**Calculated onset of strong absorption and band gap for crystals that contain gallium**

Below are onset of strong absorption and band gap of 9 crystals that contain gallium. All values were calculated with HSE06 in VASP 6.6.1.

```
crystal         structure  onset of absorption above 10 per μm (eV)  band gap (eV)
GaN           zinc blende                                     4.694          3.057
Sc3Ga5N8            I-4m2                                     4.650          3.381
ScGa3N4             P-43m                                     4.525          3.695
Sc3GaN4             P-43m                                     4.434          3.294
Mg2GaAgS4           I-42m                                     4.427          3.296
Ga2S3                  Cc                                     4.396          3.013
Mg4GaInAg2S8         Amm2                                     4.213          3.101
Ga3InS6                P1                                     4.151          2.948
GaInS3                 Cc                                     4.062          2.526
```

On the whole, band gap follows onset of strong absorption: the higher the onset of strong absorption, the larger the band gap, with exceptions. One exception: the onset of strong absorption of GaN is higher than that of Mg2GaAgS4, 4.694 eV against 4.427 eV, yet its band gap, 3.057 eV, is smaller than 3.296 eV. Of all entries, GaN has the highest onset of strong absorption, 4.694 eV, and GaInS3 the lowest onset of strong absorption, 4.062 eV.